Calculated band gaps of crystals of space group C2

The table below lists the band gaps of 10 crystals of space group C2, as I calculated them with r2SCAN in GPAW. All calculations start from structures that I relaxed earlier with PBEsol. The mean atomic mass is listed for reference and follows from the formula alone.

| crystal | band gap (eV) | mean atomic mass (u) |
|---|---|---|
| TiSi2O6 | 4.8 | 22.23 |
| ZrSi2O6 | 5.9 | 27.04 |
| HfSi2O6 | 5.8 | 36.74 |
| Li2TaNbO6 | 4.3 | 38.37 |
| Ti2GaSeS2 | 0.0 | 51.42 |
| Al3Cu2Ag | 0.0 | 52.65 |
| ZrHfO4 | 5.2 | 55.62 |
| Nb4AsP3 | 0.0 | 67.43 |
| Cd2Ge2Bi3P | 0.0 | 128.50 |
| GaAu | 0.0 | 133.35 |

As a rule, the band gap falls as the mean atomic mass rises in this table, though not in every case. One deviation concerns HfSi2O6 and TiSi2O6: with 36.74 u against 22.23 u, HfSi2O6 has the higher mean atomic mass, yet its band gap, 5.8 eV, is larger than the 4.8 eV of TiSi2O6.

A mean band gap of 5.2 eV is found for the 5 crystals that contain oxygen, against 0.0 eV for the remaining ones. One element changes down its group in TiSi2O6 4.8 eV, ZrSi2O6 5.9 eV, HfSi2O6 5.8 eV, and the band gap follows no single direction.